The table below lists formation energy, mean nearest-neighbour distance and density for 8 crystals that contain iridium. All values were calculated with HSE06 in VASP 6.6.1.

| crystal | structure | formation energy (eV/atom) | mean nearest-neighbour distance (Å) | density (g/cm³) |
|---|---|---|---|---|
| MgZrInIr | F-43m | -0.644 | 2.85 | 9.86 |
| Al2PtIr | Heusler | -1.041 | 2.62 | 13.17 |
| AlIr | CsCl type | -1.183 | 2.59 | 13.65 |
| IrSbSe | P2_13 | -0.675 | 2.56 | 11.01 |
| RhIrSb2Se2 | P2_1 | -0.733 | 2.56 | 9.79 |
| Rh3IrSb4Se4 | R3 | -0.762 | 2.56 | 9.18 |
| Al2Ir | antifluorite | -0.812 | 2.53 | 8.17 |
| Al4CuIr | Pmmn | -0.501 | 2.51 | 6.10 |

The mean nearest-neighbour distance is largest for MgZrInIr (2.85 Å) and smallest for Al4CuIr (2.51 Å). The density and the mean nearest-neighbour distance broadly rise together: where the density is higher, the mean nearest-neighbour distance is mostly larger. AlIr and MgZrInIr go against this trend: AlIr has the higher density of the two (13.65 g/cm³ against 9.86 g/cm³), yet its mean nearest-neighbour distance is smaller (2.59 Å against 2.85 Å).